The table summarizes PET-OMAD-S results from UPET 0.3.1 for the elastic constant C44, shear modulus and formation energy of 9 crystals of space group P-4m2.

```
crystal	C44 (GPa)	shear modulus (GPa)	formation energy (eV/atom)
MgCdTe2	16	11.11	-0.599
Pt2PbTeS2	5	10.67	-0.257
Zn6Te4SeS	34	26.05	-0.485
GaBSb2	48	38.17	0.245
Ca6As2Br3Cl3	18	25.08	-1.964
AlBN2	192	166.51	-1.093
Zn6Te5Se	31	23.45	-0.439
AlTlSb2	26	19.38	0.045
Zr2ZnCuSi4	106	87.09	-0.596
```

Of all entries, AlBN2 shows the highest shear modulus, 166.51 GPa, and Pt2PbTeS2 the lowest, 10.67 GPa. The shear modulus and the elastic constant C44 tend to rise together, with a higher shear modulus generally accompanied by a higher elastic constant C44. Still, there are departures from the trend, such as Ca6As2Br3Cl3 and Zn6Te5Se. Here Ca6As2Br3Cl3 has the higher shear modulus, at 25.08 GPa against 23.45 GPa, while its elastic constant C44 is lower, at 18 GPa against 31 GPa. Splitting the table helps here: the 4 crystals that contain tellurium average 17.82 GPa in shear modulus, the remaining ones 67.25 GPa.